### Table of longitudinal speed of sound and transverse speed of sound for crystals of space group Pm-3m

The table holds 18 crystals of space group Pm-3m with their longitudinal speed of sound and transverse speed of sound, all calculated with PBEsol using Quantum ESPRESSO.

```
crystal   longitudinal speed of sound (km/s)  transverse speed of sound (km/s)
CsRb3Br4                                2.51                             1.362
Cs3NaCl4                                2.87                             1.528
Na4HI3                                  3.03                             1.718
CsK3H4                                  3.50                             2.112
Sr3BiAs                                 3.54                             2.108
Sr3BiP                                  3.76                             2.268
Ba4Se3O                                 3.88                             2.209
Na4H3I                                  4.12                             2.439
Sr3BiN                                  4.16                             2.619
Li4ICl3                                 4.41                             2.597
Sr3CaSe4                                4.42                             2.602
Sr3PCl3                                 4.67                             2.737
Mg3PCl3                                 6.52                             3.870
TiNb3H8                                 6.75                             3.488
SrCa3O4                                 7.27                             4.323
Li4H3Cl                                 7.82                             4.970
Y3TiN4                                  8.04                             4.920
LaB6                                    8.65                             5.280
```

The longitudinal speed of sound of LaB6, 8.65 km/s, is the highest longitudinal speed of sound here, while that of CsRb3Br4, 2.51 km/s, is the lowest longitudinal speed of sound. The longitudinal speed of sound and the transverse speed of sound tend to rise together in this table, although a few rows break the pattern. One exception is Sr3BiAs: its longitudinal speed of sound is higher than that of CsK3H4 (3.54 km/s against 3.50 km/s), yet its transverse speed of sound is lower (2.108 km/s against 2.112 km/s). Taking only the 3 crystals that contain caesium, I get a mean longitudinal speed of sound of 2.96 km/s. The others give 5.40 km/s. Going down the group in the series Sr3BiN 4.16 km/s, Sr3BiP 3.76 km/s, Sr3BiAs 3.54 km/s, the longitudinal speed of sound falls at each step.